Computed values of volume per atom and maximum atomic spin moment for crystals that contain nitrogen

VASP 6.6.1 calculations at the PBEsol level were carried out for 9 crystals that contain nitrogen, and the resulting volume per atom and maximum atomic spin moment are tabulated below.

| crystal | structure | volume per atom (Å³) | max. spin moment of an atom (μB) |
|---|---|---|---|
| TaCrWN3 | P3m1 | 9.65 | 0.11 |
| TaNb4VN6 | P4/mmm | 10.22 | 0.75 |
| ZrHfV2N4 | P4/mmm | 10.28 | 0.84 |
| Nb2CrN3 | P-6m2 | 9.71 | 1.22 |
| ZrHfCr2C2N2 | P3m1 | 10.63 | 1.71 |
| Fe4N | P-43m | 10.49 | 1.78 |
| Hf4CrCN4 | R3m | 10.91 | 2.06 |
| Hf4TiCrC2N4 | Amm2 | 10.97 | 2.46 |
| Mn3PtN | P-4m2 | 11.31 | 2.82 |

Where the volume per atom is larger, the maximum atomic spin moment is, as a rule, larger too. This tendency is not followed by TaNb4VN6 and Nb2CrN3. Although TaNb4VN6 has the larger volume per atom (10.22 Å³ against 9.71 Å³), its maximum atomic spin moment is smaller (0.75 μB against 1.22 μB). Although TaCrWN3 and Nb2CrN3 have almost equal volumes per atom, 9.65 Å³ and 9.71 Å³, their maximum atomic spin moments are clearly different, at 0.11 μB and 1.22 μB.